### Table of maximum atomic spin moments for crystals of two elements

The following table holds calculated values. It gives the maximum atomic spin moments for 6 crystals of two elements. The calculations used LDA in SIESTA 5.4.2. Before these calculations, the structures were relaxed with another method. That method was r2SCAN. The mean atomic mass is not a result of the calculations. It follows from the formula of each crystal.

```
crystal           mean atomic mass (u)  max. spin moment of an atom (μB)
VAg8 (I4/mmm)                   101.54                              2.82
TiBr2 (fluorite)                 69.22                              1.94
TiCl2 (fluorite)                 39.59                              1.88
TiF2 (fluorite)                  28.62                              1.76
YCo3 (R-3m)                      66.43                              1.34
VO2 (rutile)                     27.65                              0.94
```

No crystal in the table has a maximum atomic spin moment above that of VAg8, which is 2.82 μB. None has a maximum atomic spin moment below that of VO2, which is 0.94 μB. Crystals with a larger maximum atomic spin moment mostly have a higher mean atomic mass as well. TiCl2 and YCo3 go against this tendency. The maximum atomic spin moment of TiCl2 is larger, at 1.88 μB against 1.34 μB. Yet its mean atomic mass is lower, at 39.59 u against 66.43 u. Going down the group in TiF2 1.76 μB, TiCl2 1.88 μB, TiBr2 1.94 μB, the maximum atomic spin moment increases step by step.